### Distance to the site's neighbours, density of states near the Fermi level, maximum atomic spin moment and change in volume per atom for a set of point defects in crystals that contain sulfur

What follows is a table of 6 point defects in crystals that contain sulfur with their distance to the site's neighbours, density of states near the Fermi level, maximum atomic spin moment and change in volume per atom, each value calculated with r2SCAN+rVV10 in VASP 6.6.1.

| crystal | crystal structure | defect | mean distance to neighbours (Å) | DOS within 0.4 eV of the Fermi level (states/eV per atom) | max. spin moment of an atom (μB) | change in volume (%) |
|---|---|---|---|---|---|---|
| TiMoTe2S2 | P-6m2 | W-doped, cell of 24 atoms | 2.7068 | 0.593 | 0.12 | 0.05 |
| VS2 | P6_3mc | Bi-doped, cell of 24 atoms | 2.5907 | 0.481 | 1.30 | 10.05 |
| NiPS3 | C2/m | 25% Mg | 2.5709 | 0.019 | 1.41 | 2.75 |
| VPtS4 | P-3m1 | Sb-doped, cell of 24 atoms | 2.4979 | 0.453 | 1.44 | 1.08 |
| NbMoSe3S | P3m1 | Fe-doped, cell of 36 atoms | 2.4666 | 0.473 | 2.17 | −0.70 |
| Pt2Se3S | P3m1 | Fe-doped, cell of 24 atoms | 2.3838 | 0.208 | 1.33 | −3.57 |

No crystal in the table has a maximum atomic spin moment above that of Fe-doped NbMoSe3S, which is 2.17 μB, or below that of W-doped TiMoTe2S2, which is 0.12 μB. The maximum atomic spin moment and the distance to the site's neighbours broadly run against each other here, so that a larger maximum atomic spin moment usually comes with a smaller distance to the site's neighbours. An example that does not follow the pattern is Sb-doped VPtS4, whose maximum atomic spin moment of 1.44 μB exceeds the 1.33 μB of Fe-doped Pt2Se3S, while the distance to the site's neighbours of Sb-doped VPtS4 (2.4979 Å) is larger than that of Fe-doped Pt2Se3S (2.3838 Å).